We start from a table of 6 crystals of three elements. The columns give the electronic permittivity, minimum direct gap and birefringence, which were obtained from PBEsol calculations run in Quantum ESPRESSO. Before these calculations, the crystal structures had been relaxed with LDA.

| crystal | electronic relative permittivity | minimum direct gap (eV) | birefringence, extraordinary less ordinary index |
|---|---|---|---|
| BaTiO3 (P4mm) | 6.37 | 2.1 | -0.10 |
| BaZrO3 (cubic perovskite) | 4.94 | 3.4 | 0.00 |
| AlAgO2 (R-3m) | 5.64 | 2.2 | 0.24 |
| BaTiO3 (R3m) | 6.22 | 2.4 | -0.06 |
| BaTiO3 (cubic perovskite) | 6.74 | 1.9 | 0.00 |
| LiAlO2 (R-3m) | 3.11 | 6.9 | -0.05 |

As a rule, a higher electronic permittivity tends to come with a smaller minimum direct gap in this table, though not in every case. An exception appears with BaTiO3 (R3m) and AlAgO2. Although BaTiO3 (R3m) has the higher electronic permittivity (6.22 against 5.64), its minimum direct gap of 2.4 eV is larger than the 2.2 eV of AlAgO2. Among the crystals, 3 contain titanium. Their electronic permittivity averages 6.44, and that of the other crystals averages 4.56. If we sort by electronic permittivity, BaTiO3 (cubic perovskite) comes out on top with 6.74 and LiAlO2 ends up last with 3.11.